## Results for crystals of space group Pnma: volume per atom, density and band gap

For 14 crystals of space group Pnma, the volume per atom, density and band gap were calculated with LDA, using the unnamed code. The results are given in the table below. No calculation was needed for the mean atomic mass, since it follows from the formula.

| crystal | volume per atom (Å³) | density (g/cm³) | band gap (eV) | mean atomic mass (u) |
|---|---|---|---|---|
| ZrP2 | 15.96 | 5.3 | 0.00 | 51.1 |
| PtGe | 15.85 | 14.0 | 0.00 | 133.9 |
| Ni2Si | 10.32 | 7.8 | 0.00 | 48.5 |
| WP | 14.07 | 12.7 | 0.00 | 107.4 |
| TiSi | 14.15 | 4.5 | 0.00 | 38.0 |
| NiGe | 12.73 | 8.6 | 0.00 | 65.7 |
| NiSi | 11.52 | 6.3 | 0.00 | 43.4 |
| SnSe | 25.14 | 6.5 | 0.43 | 98.8 |
| SnS | 22.70 | 5.5 | 0.65 | 75.4 |
| SnO2 | 10.59 | 7.9 | 0.66 | 50.2 |
| BaZrS3 | 23.68 | 4.6 | 0.85 | 64.9 |
| Sb2S3 | 22.72 | 5.0 | 1.09 | 67.9 |
| CaTiO3 | 10.68 | 4.2 | 2.43 | 27.2 |
| HC2Cl5 | 18.98 | 2.2 | 4.29 | 25.3 |

At the upper end of the density values is PtGe, with 14.0 g/cm³. At the lower end is HC2Cl5, with 2.2 g/cm³. The density and the mean atomic mass mostly move in the same direction. A crystal with a higher density usually also has a higher mean atomic mass.

One exception: Ni2Si has a higher density than Sb2S3 (7.8 g/cm³ against 5.0 g/cm³), while the mean atomic mass of Ni2Si is lower (48.5 u against 67.9 u). Sb2S3 has heavier atoms than Ni2Si, which on its own would raise its density. Its atoms, however, take up more room: 22.72 Å³ per atom for Sb2S3 against 10.32 Å³ for Ni2Si. Because density is the ratio of mass to volume per atom, the volume difference decides the comparison. LDA generally underestimates band gaps compared with measurement.